HSE06 calculations performed in the unnamed plane-wave code provide the maximum zone-centre phonon frequency without LO shift, minimum optical phonon frequency, formation energy and mean nearest-neighbour distance of the 18 crystals of three elements collected here.

\begin{tabular}{lrrrrr}
\hline
crystal & structure & max. phonon at Γ, no LO shift (cm⁻¹) & min. optical phonon at Γ (cm⁻¹) & formation energy (eV/atom) & mean nearest-neighbour distance (Å) \\
\hline
WMoO6 & P4/n & 1090 & -225 & -1.9785 & 1.79 \\
LuWO4 & Cmmm & 829 & 52 & -2.6027 & 1.98 \\
Hf2N2O & I4/mmm & 802 & 171 & -2.3049 & 2.02 \\
NbV3C4 & Pm-3m & 764 & 232 & -0.5141 & 2.11 \\
Ti3C2N & I4/mmm & 693 & 268 & -1.3362 & 2.13 \\
TaMoN2 & Pmma & 673 & 145 & -0.6762 & 2.17 \\
W3Mo2C5 & P-6m2 & 767 & 104 & -0.2034 & 2.18 \\
ZrTaN2 & Pmma & 675 & 101 & -1.4400 & 2.23 \\
Hf2TaC3 & I4/mmm & 679 & 143 & -0.9792 & 2.25 \\
LaHfN2 & R-3m & 576 & 104 & -1.6405 & 2.35 \\
Sc3ZnO & Pm-3m & 495 & 147 & -1.4467 & 2.36 \\
Hf2GaC & P6\_3/mmc & 615 & 53 & -0.8652 & 2.44 \\
Al2Ni3Cu & P4/mmm & 361 & 145 & -0.4770 & 2.45 \\
Pd3PtSi8 & Pm-3m & 384 & 57 & -0.2889 & 2.49 \\
Y3GaO & Pm-3m & 431 & 105 & -1.4722 & 2.54 \\
MgSn2P2 & R-3m & 286 & 74 & -0.2221 & 2.68 \\
MgSn2As2 & R-3m & 206 & 65 & -0.2452 & 2.77 \\
MgSn2Sb2 & R-3m & 175 & 55 & -0.1061 & 2.96 \\
\hline
\end{tabular}

A larger mean nearest-neighbour distance is, for most entries, accompanied by a lower maximum zone-centre phonon frequency without LO shift. The trend does not hold for W3Mo2C5 and Ti3C2N. Although the mean nearest-neighbour distance of W3Mo2C5, 2.18 Å, is larger than that of Ti3C2N, 2.13 Å, the maximum zone-centre phonon frequency without LO shift of W3Mo2C5 (767 cm⁻¹) is higher than that of Ti3C2N (693 cm⁻¹). For the crystals that contain magnesium, 3 in number, the maximum zone-centre phonon frequency without LO shift averages 222 cm⁻¹. The others average 656 cm⁻¹. Among these crystals, WMoO6 has the highest maximum zone-centre phonon frequency without LO shift (1090 cm⁻¹) and MgSn2Sb2 the lowest maximum zone-centre phonon frequency without LO shift (175 cm⁻¹). By the convention used in the table, an imaginary phonon frequency appears as a negative number. A structure with such a frequency is not stable in the form considered.